Ionisation energy, electron affinity and minimum direct gap in single layers, calculated values

For 9 single layers, the table gives the ionisation energy, electron affinity and minimum direct gap as calculated with PBEsol using PySCF. All structures come from an earlier relaxation with PBE+D3(BJ).

```
crystal  ionisation energy (eV)  electron affinity (eV)  minimum direct gap (eV)
HfTiS4                     6.24                     5.9                     0.36
BiSbTe3                    5.14                     4.3                     1.02
MoTe2                      4.03                     2.8                     1.19
HfSe2                      5.58                     5.1                     1.46
WSe2                       5.07                     3.4                     1.67
MoS2                       5.99                     4.2                     1.81
PtS2                       6.18                     4.4                     1.90
WS2                        5.62                     3.6                     1.97
As2S3                      5.86                     3.9                     2.20
```

HfTiS4 has the largest electron affinity in the table (5.9 eV). The smallest belongs to MoTe2 (2.8 eV). Where the electron affinity is larger, the ionisation energy is usually higher as well. HfSe2 runs against this: its electron affinity is larger than that of MoS2 (5.1 eV against 4.2 eV), yet its ionisation energy is lower (5.58 eV against 5.99 eV).